Crystals of space group Fmm2 that contain bromine and their lattice parameter c, mean nearest-neighbour distance and lattice parameter b

The lattice parameter c, mean nearest-neighbour distance and lattice parameter b shown here for 11 crystals of space group Fmm2 that contain bromine were not measured but calculated, with PBEsol as implemented in VASP.

```
crystal         c (Å)  mean nearest-neighbour distance (Å)    b (Å)
Ag3SBr          9.801                               2.5110   9.5659
Cs2Cu2Br3Cl3   10.270                               2.5264  10.6253
Cs2Au2Br3Cl3   10.673                               2.6561  10.9218
Cs2Al2Br3Cl3   10.734                               2.7164  10.8885
Cs2Ga2Br3Cl3   10.679                               2.7470  10.8589
Na3SbAs2Br2     7.227                               2.7887  12.2687
Rb2InAgBr3Cl3  10.601                               2.8109  10.8576
Cs2TeBr3Cl3    10.705                               2.8694  10.7209
Cs2In2Br3Cl3   11.147                               2.8844  11.3951
Cs2Tl2Br3Cl3   11.303                               2.9357  11.5215
Cs2Pb2Br5Cl    11.496                               3.0382  11.9066
```

On the whole, the lattice parameter c increased with the mean nearest-neighbour distance, so that crystals with a larger mean nearest-neighbour distance mostly had a larger lattice parameter c. An exception to this tendency was Na3SbAs2Br2: its mean nearest-neighbour distance was larger than that of Cs2Au2Br3Cl3 (2.7887 Å against 2.6561 Å), yet its lattice parameter c was smaller (7.227 Å against 10.673 Å).

Among these crystals, Ag3SBr had the smallest mean nearest-neighbour distance (2.5110 Å) and Cs2Pb2Br5Cl the largest (3.0382 Å). The series Cs2Al2Br3Cl3 2.7164 Å, Cs2Ga2Br3Cl3 2.7470 Å, Cs2In2Br3Cl3 2.8844 Å, Cs2Tl2Br3Cl3 2.9357 Å showed a mean nearest-neighbour distance that rose with each step down the group.